Crystals that contain tin: calculated minimum optical phonon frequency, Poisson's ratio and effective hole mass

For each of 9 crystals that contain tin, we calculated the minimum optical phonon frequency, Poisson's ratio and effective hole mass with GFN1-xTB, using tblite.

```
crystal   structure  min. optical phonon at Γ (cm⁻¹)  Poisson's ratio  hole mass (mₑ)
Si4Ge5Sn         Cm                             45.5             0.29            0.16
Si5Ge6Sn         Pm                             37.3             0.29            0.16
Si6Ge7Sn         R3                             67.0             0.29            0.18
Si9Sn           I-4                             98.9             0.28            0.27
Si3SnC4          Cm                            134.2             0.25            1.25
Si5SnC6          R3                            160.2             0.24            1.04
Si4SnC5         I-4                            185.4             0.24            0.78
GeSnC14        Amm2                            180.6             0.23            0.58
Si2SnN4        Imma                            140.7             0.20            0.81
```

Crystals with a higher Poisson's ratio tend to have a lower minimum optical phonon frequency, though not without exceptions. The trend has exceptions. Si4SnC5 has a higher Poisson's ratio than Si2SnN4 (0.24 against 0.20), yet its minimum optical phonon frequency, 185.4 cm⁻¹, is higher than that of Si2SnN4, 140.7 cm⁻¹. Averaged over the 4 crystals that contain germanium, the Poisson's ratio is 0.27. For the remaining crystals the mean is 0.24.